### Point defects in crystals that contain aluminium: outward shift of the neighbours, maximum shift of a host atom and defect formation energy

Here are 12 point defects in crystals that contain aluminium, each with its outward shift of the neighbours, maximum shift of a host atom and defect formation energy as calculated by PBEsol. The calculations were run in VASP.

| crystal | crystal structure | defect | mean outward shift of neighbours (Å) | max. shift of a host atom (Å) | defect formation energy (eV) |
|---|---|---|---|---|---|
| Al2SiO5 | P-1 | Al-on-Si antisite (site 1 of 2), cell of 32 atoms | 0.106 | 0.13 | 2.43 |
| Sc3AlN4 | R-3m | N vacancy (next to 3 Al and 3 Sc), cell of 31 atoms | 0.069 | 0.09 | 3.18 |
| AlGaIn4As2P4 | C222 | As-on-P antisite, cell of 24 atoms | 0.059 | 0.06 | 0.11 |
| Al3Ga2InN6 | P3m1 | Ga-on-Al antisite (site 3 of 3), cell of 36 atoms | 0.047 | 0.05 | 1.75 |
| TiAl2 | Pmmn | Al-on-Ti antisite, cell of 24 atoms | 0.014 | 0.06 | -0.46 |
| Al3Ru2 | I4/mmm | Al vacancy (next to 9 Al and 5 Ru), cell of 24 atoms | -0.035 | 0.21 | 3.12 |
| TaAl7CuMo2 | Cm | Al vacancy (next to 7 Al, 3 Mo and 2 Ta), cell of 32 atoms | -0.044 | 0.18 | 2.19 |
| Al3In2As3P2 | R3m | P-on-As antisite (site 2 of 3), cell of 30 atoms | -0.062 | 0.06 | -0.13 |
| AlGaSbAs | Pm | Al-on-Sb antisite (site 2 of 2), cell of 32 atoms | -0.144 | 0.34 | 1.88 |
| AlGaAsN | R3m | N vacancy, cell of 27 atoms | -0.159 | 1.60 | 0.83 |
| Al3In3SbAs5 | P3m1 | As vacancy (site 3 of 5), cell of 35 atoms | -0.354 | 0.43 | 2.49 |
| Al2In2BAs5 | Cm | In vacancy (site 2 of 2), cell of 29 atoms | -0.369 | 0.52 | 2.66 |

Crystals with a larger outward shift of the neighbours tend to have a smaller maximum shift of a host atom. Compare the Al-on-Si antisite in Al2SiO5 and the Ga-on-Al antisite in Al3Ga2InN6: the outward shift of the neighbours is larger for the Al-on-Si antisite in Al2SiO5 (0.106 Å, against 0.047 Å), while the maximum shift of a host atom is larger (0.13 Å, against 0.05 Å). Each defect here is neutral, and its energy is defined with respect to the pure elements, with which atoms are exchanged.